## Calculated defect formation energy and maximum shift of a host atom of hydrogen interstitials

The table collects calculated defect formation energy and maximum shift of a host atom for 9 hydrogen interstitials. The method was SevenNet-l3i5, and the program SevenNet.

```
crystal,crystal structure,defect,defect formation energy (eV),max. shift of a host atom (Å)
LaB6,Pm-3m,"H interstitial, cell of 29 atoms",1.96,0.089
Si3Sn9O16,C222,"H interstitial, cell of 29 atoms",1.23,0.102
AgO,P4_2/mmc,"H interstitial, cell of 33 atoms",1.84,0.143
MgF2,P4_2/mnm,"H interstitial, cell of 25 atoms",3.68,0.234
Si2GeO6,C2,"H interstitial, cell of 37 atoms",1.35,0.266
RhO2,P4_2/mnm,"H interstitial, cell of 25 atoms",-0.98,0.278
SiGe9,I-4,"H interstitial, cell of 41 atoms",0.79,0.385
In4SbP3,P-43m,"H interstitial, cell of 33 atoms",0.73,0.454
Na3HfF8,Cmcm,"H interstitial, cell of 25 atoms",-3.57,0.517
```

No crystal in the table exceeds the H interstitial in MgF2 in defect formation energy, which reaches 3.68 eV there, and none falls below the H interstitial in Na3HfF8, at -3.57 eV. By and large, the maximum shift of a host atom falls as the defect formation energy rises in this table, so that a higher defect formation energy usually means a smaller maximum shift of a host atom. The tendency has exceptions. One is the H interstitial in MgF2, which has a higher defect formation energy than the H interstitial in Si3Sn9O16 (3.68 eV against 1.23 eV) but a maximum shift of a host atom of 0.234 Å, larger than the 0.102 Å of the H interstitial in Si3Sn9O16. The defects are neutral, and their energies refer to atoms exchanged with the pure elements.